This page collects calculated effective electron mass and density for 9 crystals of three elements. The calculations were carried out in VASP at the SCAN level.

```
crystal  structure  electron mass (mₑ)  density (g/cm³)
LuNbO4        P2_1                1.97            7.916
LuNbO4        Cmmm                0.87            7.212
TaSbO5        Amm2                0.47            6.674
LaAlO3        R-3c                0.72            6.552
YGaN2         P3m1                0.22            5.242
RbPbBr3       Pnma                0.62            5.006
K2PtC2       P-3m1                0.22            4.190
CaCo2S4     spinel                0.61            3.680
Ca2TeS      P4/mmm                0.35            3.559
```

For LuNbO4 (P2_1), a density of 7.916 g/cm³ is calculated, which is the highest in the table. The lowest density is that of Ca2TeS, 3.559 g/cm³. In general, the effective electron mass is larger where the density is higher.

This does not hold for every pair. YGaN2 has a higher density than CaCo2S4 (5.242 g/cm³ against 3.680 g/cm³), but a smaller effective electron mass (0.22 mₑ against 0.61 mₑ). Averaged over the 4 crystals that contain oxygen, the density is 7.088 g/cm³. For the remaining crystals, the average is 4.335 g/cm³.